Calculated values of density and volume per atom, crystals that contain indium

The table lists the density and volume per atom of 7 crystals that contain indium, calculated with OFR2 in VASP. The column for mean atomic mass is derived from the formula of each crystal and involves no calculation.

```
crystal            density (g/cm³)  mean atomic mass (u)  volume per atom (Å³)
NbInO4 (P2/c)                 6.24                  45.3                 12.06
Ti2InN (P6_3/mmc)             6.60                  56.1                 14.12
In7Au4Pd (P-43m)             10.48                 141.5                 22.42
GaInP2 (P3m1)                 4.52                  61.6                 22.66
InP (wurtzite)                4.76                  72.9                 25.44
InSb (P4/nmm)                 6.95                 118.3                 28.25
In4Bi3Sb (I4mm)               8.51                 151.0                 29.47
```

The volume per atom ranges from 12.06 Å³ for NbInO4 to 29.47 Å³ for In4Bi3Sb. There is a positive tendency: where the mean atomic mass is higher, the volume per atom is usually larger. In7Au4Pd is an exception to this: its mean atomic mass is higher than that of InP (141.5 u against 72.9 u), yet its volume per atom is smaller (22.42 Å³ against 25.44 Å³).